For this report I calculated the maximum shift of a host atom, outward shift of the neighbours and defect formation energy of 10 point defects in crystals that contain gallium with MACE-MPA-0, using MACE 0.3.16, and the results are collected in the table.

\begin{tabular}{lrrrrr}
\hline
crystal & crystal structure & defect & max. shift of a host atom (Å) & mean outward shift of neighbours (Å) & defect formation energy (eV) \\
\hline
GaInCuO4 & R3m & In vacancy, cell of 27 atoms & 0.28 & 0.2 & 5.53 \\
Al2Ga3SbAs4 & R3m & Sb-on-Ga antisite (site 1 of 3), cell of 30 atoms & 0.19 & 0.2 & 1.58 \\
GaIn3As4 & P-43m & In-on-As antisite, cell of 32 atoms & 0.15 & 0.1 & 1.47 \\
Al2Ga3P3N2 & R3m & Ga-on-Al antisite (next to 1 N), cell of 30 atoms & 0.04 & 0.0 & 0.86 \\
AlGaSbP & R3m & Ga-on-Al antisite, cell of 28 atoms & 0.06 & 0.0 & 0.28 \\
GaNi6Sn & P-6m2 & Ni vacancy (site 1 of 2), cell of 23 atoms & 0.11 & 0.0 & 0.94 \\
AlGa5P2N4 & P3m1 & Al-on-Ga antisite (site 4 of 5), cell of 36 atoms & 0.06 & -0.1 & -1.91 \\
AlGa2P3 & P3m1 & Al vacancy (site 1 of 2), cell of 35 atoms & 0.18 & -0.1 & 3.77 \\
GaP & wurtzite & Ga vacancy, cell of 35 atoms & 0.14 & -0.1 & 2.71 \\
Al2GaInP4 & Pm & Al-on-In antisite, cell of 32 atoms & 0.15 & -0.1 & -0.86 \\
\hline
\end{tabular}

As far as I can see, the defect formation energy tends to be higher where the maximum shift of a host atom is larger, with some exceptions. I noticed at least one case that does not fit. With 0.15 Å, the maximum shift of a host atom of the Al-on-In antisite in Al2GaInP4 is larger than the 0.11 Å of the Ni vacancy in GaNi6Sn, but the defect formation energy of the Al-on-In antisite in Al2GaInP4 is lower, at -0.86 eV against 0.94 eV. I found the largest maximum shift of a host atom for the In vacancy in GaInCuO4, at 0.28 Å, while the smallest belongs to the Ga-on-Al antisite in Al2Ga3P3N2, at 0.04 Å.